**Calculated mean nearest-neighbour distance, formation energy and density of crystals that contain silicon**

For 16 crystals that contain silicon we calculated the mean nearest-neighbour distance, formation energy and density with PET-OMat-S in UPET 0.3.1, and the results are in the table below. The mean atomic mass is not a calculated result. It follows directly from the formula.

```
crystal      structure  mean nearest-neighbour distance (Å)  formation energy (eV/atom)  mean atomic mass (u)  density (g/cm³)
Ta2Si3Ge          F222                                 2.55                      0.2164                    86              8.7
SiSn              Pmm2                                 2.58                      0.1575                    73              4.4
Hf2TiTaSi4        Pmmm                                 2.62                     −0.4011                    87              8.8
Ta2V2Si7Ge        Imm2                                 2.64                     −0.3322                    61              7.2
Ti3Co2Si3         Cmcm                                 2.36                     −0.7740                    43              5.3
SiGePb2            R3m                                 2.74                      0.3548                   129              6.6
Ta2Nb2WSi5        R-3m                                 2.56                      0.0063                    87              8.6
SiGe3S8             C2                                 2.20                     −0.3520                    42              2.8
Si3Ge5             R3m                                 2.43                      0.0209                    56              4.1
VCoSi             Pnma                                 2.33                     −0.5946                    46              6.3
HfTaSi4           F222                                 2.59                     −0.4592                    79              8.5
LiAgSi2B2        P-3m1                                 2.25                      0.1382                    32              3.9
NiPd3Pt2Si3         Pm                                 2.42                     −0.6225                    95             11.1
NiPdSi            Amm2                                 2.36                     −0.5558                    64              8.2
SiGe3Sn6Pb2         C2                                 2.72                      0.1298                   114              5.8
NbWSi4            Amm2                                 2.60                     −0.2022                    65              7.4
```

On the whole, the mean nearest-neighbour distance and the mean atomic mass go up together: a larger mean nearest-neighbour distance tends to come with a higher mean atomic mass. Ta2V2Si7Ge and NiPd3Pt2Si3 go the other way. Although the mean nearest-neighbour distance of Ta2V2Si7Ge (2.64 Å) is larger than that of NiPd3Pt2Si3 (2.42 Å), the mean atomic mass of Ta2V2Si7Ge (61 u) is lower than that of NiPd3Pt2Si3 (95 u).